The following 11 point defects in crystals that contain sulfur are listed with their maximum gap near the Fermi level and maximum atomic spin moment, as calculated with HSE06@PBE in the program GPAW. The calculations start from structures that had already been relaxed with PBE.

```
crystal	crystal structure	defect	max. gap near the Fermi level (eV)	max. spin moment of an atom (μB)
Ge2Se3S	C2	Br-doped, +2% biaxial strain in the (100) plane, cell of 36 atoms	1.3	0.08
GaIn3Se2S2	Pm	Cd-doped, cell of 32 atoms	1.6	0.08
SiGeS4	I-4	Bi-doped, cell of 30 atoms	1.6	0.12
MoSeS	–	8.33% P, sheet	1.4	0.15
Ga2SeS	–	Se-on-Ga antisite (next to 1 Ga, 1 S and 2 Se), sheet, cell of 36 atoms	1.0	0.23
Zn2SeS	P-4m2	Zn-on-S antisite, cell of 32 atoms	1.5	0.23
Cs2Na2TeS	P4mm	As-doped, cell of 24 atoms	1.1	0.26
Zn6TeS5	P3m1	Sb-doped, cell of 36 atoms	1.0	0.26
GaS	–	S-on-Ga antisite, sheet, cell of 36 atoms	1.7	0.26
KSbP2S7	C2	Sb-on-S antisite (site 1 of 4), cell of 33 atoms	1.6	0.28
HgSO4	–	Al-doped, sheet, cell of 24 atoms	2.3	0.40
```

Knowing the maximum gap near the Fermi level of a crystal in this table says little about its maximum atomic spin moment.